Calculations with r2SCAN+D3(BJ) in VASP were carried out for 6 crystals of space group Pm, and the resulting Young's modulus, mean nearest-neighbour distance and lattice parameter b are collected below.

```
crystal        Young's modulus (GPa)  mean nearest-neighbour distance (Å)   b (Å)
Hg4SeS3                         27.6                               2.3926  6.4596
Ag2C2SN2O                       13.9                               1.4776  6.3575
Au2C2SN2O                       13.9                               1.4497  6.2132
Al4Ga2Sb3As3                    96.6                               2.5135  4.1711
Al4Ga2Sb3As2P                   98.4                               2.4884  4.1442
Al4Ga2Sb3P3                    102.9                               2.4499  4.0884
```

The lattice parameter b and the Young's modulus tend to move in opposite directions, a larger lattice parameter b usually being accompanied by a lower Young's modulus. The tendency does not hold for Hg4SeS3 compared with Au2C2SN2O. With lattice parameter b values of 6.4596 Å and 6.2132 Å, their Young's moduli are 27.6 GPa and 13.9 GPa, so the Young's modulus of Hg4SeS3 is higher. Among the 3 crystals that contain sulfur, the Young's modulus averages 18.5 GPa, against 99.3 GPa among the others. These results do not show that every crystal listed can be made. Some of them exist only on paper.